**Crystals of three elements: density of states near the Fermi level and volume per atom**

The following 9 crystals of three elements are listed with their density of states near the Fermi level and volume per atom, as calculated with r2SCAN+D3(BJ) in the program VASP 6.6.1.

```
crystal,structure,DOS within 0.2 eV of the Fermi level (states/eV per atom),volume per atom (Å³)
LiCdH2,P4/mmm,0.16,11.490
HgGeF6,P4/mmm,0.10,18.446
Ag2AuSn,Pm,0.27,18.455
NbTeS,P-6m2,1.10,22.740
ZrTaSe4,P-3m1,0.41,23.654
NaGaS2,P-6m2,0.61,24.304
ErAuSn,half-Heusler,2.48,24.406
SnTeS,P6_3mc,0.51,26.314
Sc2GeTe4,R-3m,0.74,30.882
```

On the whole, the density of states near the Fermi level and the volume per atom rise together: where the density of states near the Fermi level is higher, the volume per atom is mostly larger too. NbTeS and SnTeS go against this tendency. The density of states near the Fermi level of NbTeS is higher (1.10 states/eV per atom against 0.51 states/eV per atom), while its volume per atom is smaller: 22.740 Å³ against 26.314 Å³. ErAuSn is another exception: it has the higher density of states near the Fermi level (2.48 states/eV per atom against 0.74 states/eV per atom for Sc2GeTe4), yet its volume per atom is smaller, at 24.406 Å³ compared with 30.882 Å³. A mean volume per atom of 26.645 Å³ is found for the 3 crystals that contain tellurium, against 20.126 Å³ for all other entries. Of the crystals in the table, Sc2GeTe4 has the largest volume per atom at 30.882 Å³, and LiCdH2 has the smallest, at 11.490 Å³.